## Calculated mean nearest-neighbour distance, density and density of states near the Fermi level of crystals of space group P3m1

The table lists the mean nearest-neighbour distance, density and density of states near the Fermi level of 7 crystals of space group P3m1, calculated with LDA in SIESTA 5.4.2. No calculation is needed for the mean atomic mass: the formula gives it.

\begin{tabular}{lrrrr}
\hline
crystal & mean nearest-neighbour distance (Å) & density (g/cm³) & DOS within 0.2 eV of the Fermi level (states/eV per atom) & mean atomic mass (u) \\
\hline
Sn2SeS3 & 2.68 & 5.243 & 0.389 & 69 \\
Co5CuAg2 & 2.45 & 10.068 & 0.893 & 72 \\
W2SnS6 & 2.46 & 6.856 & 0.155 & 75 \\
ZrReTeS3 & 2.52 & 6.913 & 0.918 & 84 \\
SrCd2SbP & 2.77 & 6.145 & 0.029 & 93 \\
TaNbC & 2.17 & 11.747 & 0.327 & 95 \\
Os2TeSe3 & 2.53 & 9.788 & 0.777 & 124 \\
\hline
\end{tabular}

Where the density is higher, the mean nearest-neighbour distance tends to be smaller. The trend fails for Os2TeSe3 against W2SnS6. With the higher density (9.788 g/cm³ against 6.856 g/cm³), Os2TeSe3 has the larger mean nearest-neighbour distance (2.53 Å against 2.46 Å). Of all entries, SrCd2SbP has the largest mean nearest-neighbour distance, at 2.77 Å, while TaNbC has the smallest, at 2.17 Å.

LDA usually gives volumes slightly smaller than measured, and so densities slightly too high.